## Values of formation energy and mean nearest-neighbour distance in crystals that contain tin

The table covers 8 crystals that contain tin. Their formation energy and mean nearest-neighbour distance were obtained from calculations with r2SCAN in VASP 6.6.1. The column for mean atomic mass is derived from the formula alone.

```
crystal             mean atomic mass (u)  formation energy (eV/atom)  mean nearest-neighbour distance (Å)
SiSn3O8 (P2)                          43                     −2.0644                                1.897
Hf2GeSnO8 (P2)                        56                     −2.7993                                1.969
HfSnO4 (Pnc2)                         60                     −2.8808                                2.029
BaZr2SnO6 (I-42m)                     53                     −3.1098                                2.221
ZnAg2SnS4 (I-42m)                     66                     −0.4845                                2.410
Cu2ZnSnSe4 (I-42m)                    78                     −0.4747                                2.439
Ge5Sn3 (Cm)                           90                      0.1171                                2.561
Cd5SnSeS5 (Cm)                        77                     −0.6810                                2.563
```

The mean nearest-neighbour distance ranges from 1.897 Å for SiSn3O8 to 2.563 Å for Cd5SnSeS5. Across the table, mean nearest-neighbour distance and mean atomic mass largely rise together. BaZr2SnO6 has a larger mean nearest-neighbour distance than Hf2GeSnO8, 2.221 Å against 1.969 Å, but a lower mean atomic mass, 53 u against 56 u. This runs against the trend.